Point defects in crystals that contain oxygen and their distance to the site's neighbours and change in volume per atom

Below you'll find distance to the site's neighbours and change in volume per atom for 14 point defects in crystals that contain oxygen. These are calculated values. I used SevenNet 0.13.0 with SevenNet-l3i5.

```
crystal,crystal structure,defect,mean distance to neighbours (Å),change in volume (%)
LiBO2,I-42d,25% Zn,1.93,14.650
BaTaO3,R-3m,"25% La, −2% biaxial strain in the (111) plane",2.30,6.785
Ba6Ni5O15,R32,"Pd-doped, cell of 26 atoms",2.03,3.921
MgO,rock salt,"Cl-doped, cell of 54 atoms",2.34,3.689
GaPO4,I-4,"Ge-doped, cell of 30 atoms",1.76,3.128
TiSiO4,F-43m,"Nb-doped, cell of 24 atoms",1.87,2.329
KLaTi2O6,P4/mmm,16.7% N,1.94,1.526
GdTaO4,C2/c,"F-doped, cell of 24 atoms",2.11,1.410
InCuO2,P6_3/mmc,"Cd-doped, cell of 32 atoms",2.32,0.856
Li2TaNbO6,R3,"Zn-doped, cell of 40 atoms",2.19,0.849
Ti2N2O,Cmc2_1,"P-doped, cell of 30 atoms",2.35,0.719
Ag2O,Pn-3m,"N-doped, cell of 24 atoms",2.04,-0.001
Ba2TaFeO6,P4/mmm,16.7% N,1.91,-1.785
In2O3,R-3c,25% Si,1.84,-6.688
```

Distance to the site's neighbours and change in volume per atom don't seem related here. Neither one tells you much about the other. LiBO2 with 25% Zn has the largest change in volume per atom, at 14.650 %. In2O3 with 25% Si has the smallest, at -6.688 %.